# Calculated distance to the site's neighbours and maximum gap near the Fermi level of bismuth-doped crystals

The table below lists the distance to the site's neighbours and maximum gap near the Fermi level of 8 bismuth-doped crystals, all calculated with PBE in SIESTA 5.4.2.

```
crystal    crystal structure                                                               defect  mean distance to neighbours (Å)  max. gap near the Fermi level (eV)
K2Te                    Immm    Bi-doped, +1% biaxial strain in the (110) plane, cell of 24 atoms                           3.6518                               1.169
NaLuS2                  R-3m                                           Bi-doped, cell of 28 atoms                           2.8340                               2.545
SrTiO3                P4/mmm    Bi-doped, +1% biaxial strain in the (001) plane, cell of 30 atoms                           2.7726                               2.043
KSrCO3F                 Amm2  Bi-doped, +2% biaxial strain in the (11-20) plane, cell of 28 atoms                           2.6518                               2.602
Zn2Sn3O8              P6_3mc                                           Bi-doped, cell of 26 atoms                           2.4446                               1.401
SiSn3O8                  R-3                                           Bi-doped, cell of 24 atoms                           2.2988                               0.880
CdSnO3                   R32                                           Bi-doped, cell of 30 atoms                           2.2961                               0.213
SiGeSn2O8               Cmmm                                           Bi-doped, cell of 24 atoms                           2.2094                               0.453
```

Of the crystals listed, Bi-doped K2Te has the largest distance to the site's neighbours, 3.6518 Å, and Bi-doped SiGeSn2O8 the smallest, 2.2094 Å. On the whole, the maximum gap near the Fermi level is larger where the distance to the site's neighbours is larger.

An exception is found in Bi-doped K2Te and Bi-doped KSrCO3F, where the crystal with the larger distance to the site's neighbours, Bi-doped K2Te (3.6518 Å against 2.6518 Å), has the smaller maximum gap near the Fermi level, 1.169 eV against 2.602 eV. The mean distance to the site's neighbours is 2.3122 Å for the 4 crystals that contain tin and 2.9775 Å for all other crystals in the table.